Sheets that contain chlorine: layer spacing, energy above the bulk and mean nearest-neighbour distance

The table lists layer spacing, energy above the bulk and mean nearest-neighbour distance for 15 sheets that contain chlorine. All values were calculated with PET-OMat-S+D3(BJ) in UPET 0.3.1.

```
crystal        form  layer spacing (Å)  energy above the bulk (J/m²)  mean nearest-neighbour distance (Å)
AlClO      2 layers              7.800                           0.2                               2.0130
Sn2AsPCl2  3 layers              6.378                           0.3                               2.4306
TiPbI3Cl3  2 layers              6.197                           0.2                               2.5949
YCl3       2 layers              5.981                           0.2                               2.6424
NiICl      3 layers              5.901                           0.4                               2.5254
CdCl2      4 layers              5.872                           0.2                               2.6565
AlCl3      5 layers              5.865                           0.2                               2.3291
MgCl2      2 layers              5.853                           0.2                               2.5041
ZnCl2      2 layers              5.850                           0.2                               2.4717
CaMg2Cl6   2 layers              5.847                           0.2                               2.5288
MgZnCl4    2 layers              5.841                           0.2                               2.4808
InAgCl4    2 layers              5.775                           0.2                               2.5579
BeCl2      2 layers              5.755                           0.2                               2.2495
AlAgCl4    3 layers              5.668                           0.2                               2.3859
CuTe2Cl    2 layers              5.293                           0.5                               2.4304
```

No clear link between the layer spacing and the mean nearest-neighbour distance is seen here.